**The volume per atom and band gap of crystals that contain magnesium**

Calculations with r2SCAN+rVV10 in VASP 6.6.1 have given us the volume per atom and band gap of 13 crystals that contain magnesium, which are set out in the table below. The mean atomic mass in the table is not a result of the calculations but follows directly from the formula.

| crystal | structure | mean atomic mass (u) | volume per atom (Å³) | band gap (eV) |
|---|---|---|---|---|
| MgSc | CsCl type | 34.63 | 23.132 | 0.000 |
| MgF2 | fluorite | 20.77 | 9.742 | 7.346 |
| BaMgGa3 | I-4m2 | 74.16 | 23.318 | 0.000 |
| MgHfN2 | R-3m | 57.70 | 11.067 | 1.610 |
| MgSi2 | rutile | 26.82 | 24.240 | 0.000 |
| MgPd3 | Cu3Au type | 85.89 | 15.045 | 0.000 |
| MgCd2O3 | P-3m1 | 49.52 | 11.771 | 1.179 |
| MgAu | CsCl type | 110.64 | 17.260 | 0.000 |
| MgTe | R3m | 75.95 | 33.379 | 3.126 |
| MgTiN2 | R-3m | 25.05 | 9.726 | 0.595 |
| Mg3ICl5 | P31m | 41.90 | 24.830 | 5.421 |
| Mg3ZnSe4 | Cmmm | 56.77 | 19.850 | 0.892 |
| MgTe | R-3m | 75.95 | 33.113 | 2.462 |

No consistent trend links the band gap to the mean atomic mass across these crystals.